Volume per atom and Drude plasma energy for a set of elemental crystals

All values in the table are calculated. They cover the volume per atom and Drude plasma energy of 16 elemental crystals and come from PBEsol runs in the unnamed plane-wave code.

```
crystal      volume per atom (Å³)  Drude plasma energy (eV)
Sr (bcc)                   51.180                       2.5
Ca (bcc)                   40.382                       3.2
Na (fcc)                   36.330                       6.0
Y (bcc)                    31.351                       4.5
In (Cmce)                  28.290                       5.1
Lu (R-3m)                  27.213                       3.6
Lu (fcc)                   27.102                       4.6
Sn (fcc)                   26.606                      11.2
Zr (bcc)                   21.794                       6.6
Li (hcp)                   20.182                       6.5
Au (I4/mmm)                16.999                       8.9
Ag (fcc)                   16.656                       9.2
Ti (P6/mmm)                16.472                       3.3
Pt (I4/mmm)                15.204                      10.1
Re (bcc)                   14.689                      11.1
Rh (hcp)                   13.553                       8.5
```

On the whole, the Drude plasma energy is lower where the volume per atom is larger. One exception is Na, whose volume per atom of 36.330 Å³ is larger than the 16.472 Å³ of Ti, whilst its Drude plasma energy, 6.0 eV, is higher than 3.3 eV. Sn and Rh go against the tendency too. Although the volume per atom of Sn (26.606 Å³) is larger than that of Rh (13.553 Å³), the Drude plasma energy of Sn (11.2 eV) is higher than that of Rh (8.5 eV). Lu (fcc) and Sn are close in volume per atom, 27.102 Å³ against 26.606 Å³, but not in Drude plasma energy, 4.6 eV against 11.2 eV. Of these crystals, Sr has the largest volume per atom, at 51.180 Å³, whilst Rh has the smallest volume per atom, at 13.553 Å³.